The table below lists lattice parameter a and net spin moment per atom for 12 crystals of space group Im-3, calculated with PBE+U in VASP. The mean atomic mass needs no calculation. It is fixed by the formula.

```
crystal,a (Å),mean atomic mass (u),net moment per atom (μB)
SrMn3Pt4O12,7.76,61.24,0.246
BaMn3Sn4O12,7.98,48.45,0.250
LiCo3Pt4O12,7.56,57.80,0.136
NaMn3Fe4O12,7.47,30.16,1.500
Cr4CdSb3O12,7.75,43.88,0.550
Eu12InCo6,10.52,120.63,4.312
Mn4Fe3SnO12,7.53,34.90,0.000
LuMn3Cr4O12,7.46,36.99,1.200
Mn3CdRu4O12,7.59,43.67,0.350
CdNi3Sn4O12,7.79,47.77,0.300
SrCo3Ir4O12,7.61,61.26,0.255
YMn3Cr4O12,7.48,32.68,1.200
```

Lattice parameter a and mean atomic mass tend to rise together: where lattice parameter a is larger, mean atomic mass is usually higher. An exception: BaMn3Sn4O12 has a lattice parameter a of 7.98 Å against 7.61 Å for SrCo3Ir4O12, so the larger value, but a mean atomic mass of 48.45 u against 61.26 u, which is lower. Of all entries, Eu12InCo6 shows the largest lattice parameter a and LuMn3Cr4O12 the smallest: 10.52 Å against 7.46 Å.